### Values of band gaps for crystals that contain oxygen

The following 16 crystals that contain oxygen are shown with band gaps. The calculations used PBE and were run in VASP. All calculations start from structures relaxed with PBEsol. The mean atomic mass is fixed by the formula. It is not an output of the calculations. PBE usually gives band gaps smaller than the measured ones. Such calculations leave open whether the crystals can be made. Some of them have not gone beyond paper.

| crystal | structure | band gap (eV) | mean atomic mass (u) |
|---|---|---|---|
| Si3CO8 | C2 | 5.9 | 19 |
| TaGaO4 | I4_1/amd | 3.8 | 52 |
| YTaO4 | C2/c | 3.7 | 56 |
| ZrO2 | P2_1/c | 3.7 | 41 |
| BaSrZrHfO6 | F-43m | 3.5 | 59 |
| TaBiO4 | I4_1/a | 3.3 | 76 |
| TiSnO4 | P-3m1 | 2.5 | 38 |
| SnSiO4 | Cmmm | 2.2 | 35 |
| HfSn3O8 | Pmmm | 1.7 | 55 |
| HfGeO4 | Cmmm | 1.6 | 53 |
| GeO2 | rutile | 1.5 | 35 |
| Mn3CoO4 | R-3m | 0.0 | 36 |
| Zr2TiNbO8 | C222 | 0.0 | 38 |
| La2ScRuO6 | P4/mmm | 0.0 | 52 |
| La2NbZnO6 | P4/mmm | 0.0 | 53 |
| SiSnPb2O8 | Cmm2 | 0.0 | 57 |

Knowing the mean atomic mass of a crystal here says little about its band gap.